For 13 crystals that contain bromine, the table reports band gaps as obtained from calculations with r2SCAN. These calculations were carried out in VASP. The crystal structures were relaxed beforehand with PBEsol. The column of mean atomic masses is derived from the formulas, not from the calculations.

<table>
<tr><th>crystal</th><th>structure</th><th>band gap (eV)</th><th>mean atomic mass (u)</th></tr>
<tr><td>NaMgHBr2</td><td>Pmmm</td><td>4.425</td><td>42</td></tr>
<tr><td>Zn2CdBr4F2</td><td>I4/mmm</td><td>2.245</td><td>67</td></tr>
<tr><td>K2PtBr4</td><td>P4/mmm</td><td>1.738</td><td>85</td></tr>
<tr><td>AgBr</td><td>wurtzite</td><td>1.462</td><td>94</td></tr>
<tr><td>BaPBr</td><td>Cc</td><td>0.545</td><td>83</td></tr>
<tr><td>Sr4GeBr4</td><td>P-43m</td><td>0.434</td><td>83</td></tr>
<tr><td>CsSnI2Br</td><td>Imma</td><td>0.244</td><td>117</td></tr>
<tr><td>BaAsBr</td><td>Cc</td><td>0.159</td><td>97</td></tr>
<tr><td>Ni2AsBr</td><td>P-4m2</td><td>0.000</td><td>68</td></tr>
<tr><td>NaTiBrN</td><td>R3m</td><td>0.000</td><td>41</td></tr>
<tr><td>Sr3Ru2Br2O5</td><td>I4/mmm</td><td>0.000</td><td>59</td></tr>
<tr><td>Sr2Fe4P3Br3</td><td>Amm2</td><td>0.000</td><td>61</td></tr>
<tr><td>Cs2InHgBr6</td><td>P4/mmm</td><td>0.000</td><td>106</td></tr>
</table>

The mean atomic mass is almost identical for Zn2CdBr4F2 (67 u) and Ni2AsBr (68 u). The band gap, by contrast, is 2.245 eV for Zn2CdBr4F2 and 0.000 eV for Ni2AsBr. The table shows no clear relation between the mean atomic mass and the band gap.